Effective hole mass, effective electron mass and minimum direct gap of crystals of three elements

For 12 crystals of three elements the effective hole mass, effective electron mass and minimum direct gap were computed with PBE, using GPAW, and the results are listed below. For the structures themselves, a relaxation with r2SCAN was done first, and these calculations start from it. The mean atomic mass is listed for reference. It is fixed by the formula rather than computed.

| crystal | hole mass (mₑ) | electron mass (mₑ) | mean atomic mass (u) | minimum direct gap (eV) |
|---|---|---|---|---|
| Ga2HgS4 (Ama2) | 0.466 | 0.22 | 66.90 | 0.662 |
| Cu2AgBr3 (Cmcm) | 8.162 | 0.30 | 79.11 | 0.843 |
| B2PN (P3m1) | 0.330 | 0.41 | 16.65 | 1.093 |
| Bi5Sb3S12 (Pm) | 2.779 | 0.39 | 89.74 | 1.356 |
| CsCu2Br3 (Cmcm) | 1.833 | 0.33 | 83.29 | 1.475 |
| MgGeO2 (R-3m) | 0.502 | 0.51 | 32.23 | 1.478 |
| CaAl2C2 (P-3m1) | 0.475 | 0.39 | 23.61 | 1.867 |
| Be4HgTe5 (I-4) | 0.272 | 1.08 | 87.46 | 2.271 |
| Ca2SO (P4/mmm) | 0.764 | 0.43 | 32.05 | 2.335 |
| ScAgO2 (R-3m) | 0.676 | 0.58 | 46.21 | 2.808 |
| PbBrCl (P4/nmm) | 0.706 | 0.49 | 107.52 | 2.825 |
| LiBrO3 (R3m) | 1.085 | 0.84 | 26.97 | 3.821 |

The largest effective electron mass in the table belongs to Be4HgTe5 (1.08 mₑ), and the smallest to Ga2HgS4 (0.22 mₑ). If you compare effective electron masses and minimum direct gaps, the crystals with the larger effective electron masses mostly also have the larger minimum direct gaps. An example that does not fit is Be4HgTe5 against PbBrCl: 1.08 mₑ against 0.49 mₑ in effective electron mass, but 2.271 eV against 2.825 eV in minimum direct gap, so the minimum direct gap of Be4HgTe5 is smaller.